For 10 point defects in crystals that contain selenium, the gap between filled and empty levels, defect formation energy and maximum shift of a host atom were calculated in VASP at the PBE+D3(BJ) level and are listed below.

```json
[
  {"crystal": "Bi4Se3", "crystal structure": "R-3m", "defect": "Se vacancy (3-fold site), cell of 27 atoms", "gap between filled and empty levels (eV)": 0.000, "defect formation energy (eV)": 2.02, "max. shift of a host atom (Å)": 0.18},
  {"crystal": "MoSe2", "crystal structure": "P6_3/mmc", "defect": "Se interstitial, cell of 25 atoms", "gap between filled and empty levels (eV)": 0.000, "defect formation energy (eV)": 3.91, "max. shift of a host atom (Å)": 0.31},
  {"crystal": "HfSe2", "crystal structure": "CdI2 type", "defect": "Se vacancy, +1.5% biaxial strain in the (0001) plane, cell of 26 atoms", "gap between filled and empty levels (eV)": 0.000, "defect formation energy (eV)": 1.53, "max. shift of a host atom (Å)": 0.34},
  {"crystal": "WMo3Se8", "crystal structure": "Pmm2", "defect": "W interstitial, cell of 25 atoms", "gap between filled and empty levels (eV)": 0.000, "defect formation energy (eV)": 3.98, "max. shift of a host atom (Å)": 1.04},
  {"crystal": "ZrSe2", "crystal structure": "CdI2 type", "defect": "Zr vacancy, cell of 26 atoms", "gap between filled and empty levels (eV)": 0.434, "defect formation energy (eV)": 5.73, "max. shift of a host atom (Å)": 1.05},
  {"crystal": "Se", "crystal structure": "P3_121", "defect": "Li interstitial, cell of 28 atoms", "gap between filled and empty levels (eV)": 0.000, "defect formation energy (eV)": -0.59, "max. shift of a host atom (Å)": 0.21},
  {"crystal": "GeSnSe3S", "crystal structure": "P3m1", "defect": "Se-on-Sn antisite, cell of 24 atoms", "gap between filled and empty levels (eV)": 0.000, "defect formation energy (eV)": 1.34, "max. shift of a host atom (Å)": 0.04},
  {"crystal": "BiSb3Te3Se3", "crystal structure": "R3m", "defect": "Te interstitial, cell of 31 atoms", "gap between filled and empty levels (eV)": 0.111, "defect formation energy (eV)": 1.94, "max. shift of a host atom (Å)": 1.46},
  {"crystal": "InSb3Te3Se3", "crystal structure": "P1", "defect": "Te vacancy (next to 2 In and 1 Sb), cell of 29 atoms", "gap between filled and empty levels (eV)": 0.103, "defect formation energy (eV)": 1.19, "max. shift of a host atom (Å)": 1.42},
  {"crystal": "Ga3InSe3S", "crystal structure": "P3m1", "defect": "Ga vacancy (next to 1 Ga and 3 Se), cell of 31 atoms", "gap between filled and empty levels (eV)": 0.000, "defect formation energy (eV)": 2.32, "max. shift of a host atom (Å)": 1.37}
]
```

No clear relation between maximum shift of a host atom and defect formation energy shows up in this table. At the top of the defect formation energy range sits the Zr vacancy in ZrSe2 with 5.73 eV. At the bottom is the Li interstitial in Se with -0.59 eV.

For these neutral defects, the energies assume exchange of atoms with the pure elements.